## A table of crystals with the antifluorite structure with their lattice parameter a, Fermi velocity and maximum zone-centre phonon frequency without LO shift

Here we collect 9 crystals with the antifluorite structure together with their lattice parameter a, Fermi velocity and maximum zone-centre phonon frequency without LO shift. Every value was calculated with r2SCAN, using GPAW 26.7.0.

```
crystal  a (Å)  mean Fermi velocity (×10⁵ m/s)  max. phonon at Γ, no LO shift (cm⁻¹)
In2Pb    7.300                           7.797                                 86.29
Mg2Sb    6.862                           7.851                                185.26
Al2Rh    5.844                           8.385                                307.68
In2Ge    6.809                           8.954                                115.31
Cd2Si    6.411                           9.239                                179.36
In2Ni    6.157                          10.101                                179.93
Al2Pt    5.914                          10.463                                294.96
Ga2Pt    5.935                          11.450                                169.32
In2Pt    6.400                          11.990                                137.40
```

The maximum zone-centre phonon frequency without LO shift and the lattice parameter a tend to move in opposite directions: crystals with a higher maximum zone-centre phonon frequency without LO shift usually have a smaller lattice parameter a. Mg2Sb and Ga2Pt go against this. Although Mg2Sb has the higher maximum zone-centre phonon frequency without LO shift of the two (185.26 cm⁻¹ and 169.32 cm⁻¹), its lattice parameter a of 6.862 Å is larger than the 5.935 Å of Ga2Pt. The lattice parameter a ranges from 5.844 Å for Al2Rh up to 7.300 Å for In2Pb.